Progress table: effective electron mass, mean nearest-neighbour distance and band gap of crystals of space group P1

I have now computed effective electron mass, mean nearest-neighbour distance and band gap for 7 crystals of space group P1 with LDA, running VASP, and the results are collected in the following table.

| crystal | electron mass (mₑ) | mean nearest-neighbour distance (Å) | band gap (eV) |
|---|---|---|---|
| Zn4Si3GeN8 | 0.320 | 1.81 | 3.3 |
| Zn4SiGe3N8 | 0.243 | 1.85 | 2.5 |
| Y2AlGa2InN6 | 0.382 | 1.97 | 2.3 |
| TaGaO4 | 0.727 | 1.84 | 4.0 |
| Cs8Mg4SbAs3I4 | 0.207 | 3.05 | 1.0 |
| Mg4Si3GeN8 | 0.353 | 1.82 | 3.9 |
| ZrHf3Te2S2O4 | 0.712 | 2.26 | 1.6 |

Cs8Mg4SbAs3I4 comes out with the largest mean nearest-neighbour distance in the table, 3.05 Å, while the smallest mean nearest-neighbour distance, 1.81 Å, belongs to Zn4Si3GeN8. On the whole, a smaller mean nearest-neighbour distance is mostly found in the crystals whose band gap is larger. The trend fails for TaGaO4 and Zn4Si3GeN8. TaGaO4 leads in band gap, 4.0 eV to 3.3 eV, and yet its mean nearest-neighbour distance of 1.84 Å is larger than the 1.81 Å of Zn4Si3GeN8.